Point defects in crystals that contain aluminium and their change in volume per atom, distance to the site's neighbours and substitution energy

The following table gives the change in volume per atom, distance to the site's neighbours and substitution energy for 10 point defects in crystals that contain aluminium. Every entry is the result of a MACE-MPA-0+D3(BJ) calculation performed with MACE.

```
crystal     crystal structure                                                                defect  change in volume (%)  mean distance to neighbours (Å)  substitution energy (eV)
GaAlN2                 Pmn2_1                                             C-doped, cell of 32 atoms                  0.44                            1.932                     3.114
Al2GaInN4                 I-4                                            Zn-doped, cell of 32 atoms                  0.94                            2.030                     3.492
AlGaCu2O4               P-3m1                                            Pb-doped, cell of 32 atoms                  4.73                            2.177                     4.574
Al4TeSeS2                P3m1                                            Si-doped, cell of 32 atoms                  0.13                            2.303                     1.042
AlSb              zinc blende                                             P-doped, cell of 32 atoms                 -2.34                            2.404                    -0.639
Al2In3As4N                R3m                                            Zn-doped, cell of 30 atoms                  0.43                            2.452                     0.794
MnAlFe2                  Immm  Ga-doped, +0.75% biaxial strain in the (100) plane, cell of 32 atoms                  0.18                            2.454                     0.563
AlAgS2                   P3m1                                            Sn-doped, cell of 36 atoms                  2.18                            2.563                     1.859
InAlSb2                 P-4m2  Si-doped, −2.25% biaxial strain in the (001) plane, cell of 32 atoms                 -0.20                            2.594                     0.945
GaAlAs2                  P3m1                                            Pb-doped, cell of 48 atoms                  1.05                            2.667                     1.417
```

Looking down the table, I see that the crystals with a higher substitution energy mostly show a larger change in volume per atom too. Consider C-doped GaAlN2 and Pb-doped GaAlAs2. The substitution energy is 3.114 eV for C-doped GaAlN2 and 1.417 eV for Pb-doped GaAlAs2, so C-doped GaAlN2 has the higher substitution energy. Its change in volume per atom, however, is smaller: 0.44 %, as against 1.05 %. Likewise, Zn-doped Al2GaInN4 has a higher substitution energy than Sn-doped AlAgS2, at 3.492 eV against 1.859 eV, while its change in volume per atom of 0.94 % is nonetheless smaller than the value of 2.18 % for Sn-doped AlAgS2. No crystal in the table exceeds Pb-doped AlGaCu2O4 in change in volume per atom (4.73 %), and none falls below P-doped AlSb (-2.34 %). Among the crystals that contain gallium, of which there are 4, the change in volume per atom averages 1.79 %, while among the rest it averages 0.06 %. Each defect is taken as neutral, and atoms are exchanged with the pure elements when computing its energy.